This section reports calculated band gap, density and formation energy for 12 crystals that contain magnesium. All values come from LDA calculations carried out in VASP 6.6.1.

| crystal | structure | band gap (eV) | density (g/cm³) | formation energy (eV/atom) |
|---|---|---|---|---|
| PrMg2Cu9 | P6_3/mmc | 0.0 | 7.67 | −0.126 |
| Mg3Sc3Tl2 | Amm2 | 0.0 | 6.04 | −0.205 |
| Mg2CdO3 | P-3m1 | 2.2 | 5.66 | −2.468 |
| MgPbSe2 | P3m1 | 0.8 | 5.28 | −0.706 |
| Mg3Pd3P4 | P-43m | 0.0 | 4.70 | −0.410 |
| Mg3Cd4HgS8 | Pm | 1.2 | 4.36 | −0.937 |
| Mg2Sn | P-62m | 0.0 | 4.15 | −0.098 |
| MgSi2GeN4 | I-4 | 0.0 | 3.89 | −0.943 |
| MgZn2S3 | P3m1 | 2.3 | 3.53 | −1.086 |
| MgZn2S3 | Cm | 2.3 | 3.53 | −1.087 |
| Mg4Al3In | R-3m | 0.0 | 3.11 | 0.004 |
| Mg3Al4 | C2/m | 0.0 | 2.36 | 0.018 |

Crystals with a larger band gap tend, on the whole, to have a lower formation energy. One departure from the trend involves MgPbSe2 and MgSi2GeN4. The band gap is 0.8 eV for MgPbSe2 and 0.0 eV for MgSi2GeN4, whereas the formation energy is −0.706 eV/atom and −0.943 eV/atom respectively, so the formation energy of MgPbSe2 is higher despite its larger band gap. Of the crystals listed, Mg3Al4 has the highest formation energy, at 0.018 eV/atom, and Mg2CdO3 the lowest formation energy, at −2.468 eV/atom.